Crystals of three elements and their minimum direct gaps

Listed here are 15 crystals of three elements with their minimum direct gaps. The values come from calculations with vdW-DF-cx, run in Quantum ESPRESSO 7.5. The geometries used here come from an earlier relaxation with rev-vdW-DF2. The column of mean atomic masses is taken from the formulas and not from the calculations.

| crystal | structure | mean atomic mass (u) | minimum direct gap (eV) |
|---|---|---|---|
| TiGeO3 | R-3 | 33.70 | 1.512 |
| Ca3SnCl8 | P3m1 | 43.55 | 2.942 |
| Ge4Se3S | Pm | 69.94 | 0.972 |
| Ca3SnBr8 | P3m1 | 73.18 | 2.519 |
| InBiS2 | P3m1 | 96.98 | 1.675 |
| Ca3SnI8 | P3m1 | 104.51 | 2.225 |
| W3MoSe8 | Pmm2 | 106.60 | 1.110 |
| CdPb5S6 | Cmm2 | 111.73 | 0.606 |
| WMo3Te8 | P-6m2 | 124.37 | 0.959 |
| PbIBr | R3m | 138.00 | 2.383 |
| W3MoTe8 | P-6m2 | 139.02 | 0.885 |
| W4Te7Se | P3m1 | 142.29 | 0.645 |
| GeBi2Te4 | R-3m | 143.00 | 0.518 |
| GeBi4Te7 | P-3m1 | 150.15 | 0.412 |
| SnBi4Te7 | P-3m1 | 153.99 | 0.319 |

Of the crystals listed, Ca3SnCl8 has the largest minimum direct gap, 2.942 eV, and SnBi4Te7 the smallest, 0.319 eV. A higher mean atomic mass goes, on the whole, with a smaller minimum direct gap. Compared with Ge4Se3S, PbIBr has a higher mean atomic mass, 138.00 u against 69.94 u. Even so, its minimum direct gap of 2.383 eV is larger than that of Ge4Se3S, 0.972 eV.